The calculations used LDA in CP2K and cover 6 crystals that contain indium. For each, the table gives the volume per atom, formation energy and density.

```json
[
  {"crystal": "AlGaInP3", "structure": "Cm", "volume per atom (Å³)": 21.4, "formation energy (eV/atom)": -0.401, "density (g/cm³)": 3.9},
  {"crystal": "AlGa2InS6", "structure": "R3", "volume per atom (Å³)": 18.3, "formation energy (eV/atom)": -0.821, "density (g/cm³)": 4.3},
  {"crystal": "Ga2In4As3P3", "structure": "P3m1", "volume per atom (Å³)": 24.5, "formation energy (eV/atom)": -0.235, "density (g/cm³)": 5.2},
  {"crystal": "InTlS3", "structure": "R3m", "volume per atom (Å³)": 21.5, "formation energy (eV/atom)": -0.437, "density (g/cm³)": 6.4},
  {"crystal": "In4N3F3", "structure": "C2", "volume per atom (Å³)": 13.8, "formation energy (eV/atom)": -1.088, "density (g/cm³)": 6.7},
  {"crystal": "InSb", "structure": "NiAs type", "volume per atom (Å³)": 27.3, "formation energy (eV/atom)": 0.020, "density (g/cm³)": 7.2}
]
```

Across the table, the formation energy spans from -1.088 eV/atom for In4N3F3 up to 0.020 eV/atom for InSb. In most cases, the crystals with the larger volume per atom also have the higher formation energy. A departure from this pattern appears for InTlS3 and AlGaInP3. The volume per atom is larger for InTlS3 (21.5 Å³) than for AlGaInP3 (21.4 Å³), yet the formation energy is lower for InTlS3 (-0.437 eV/atom) than for AlGaInP3 (-0.401 eV/atom).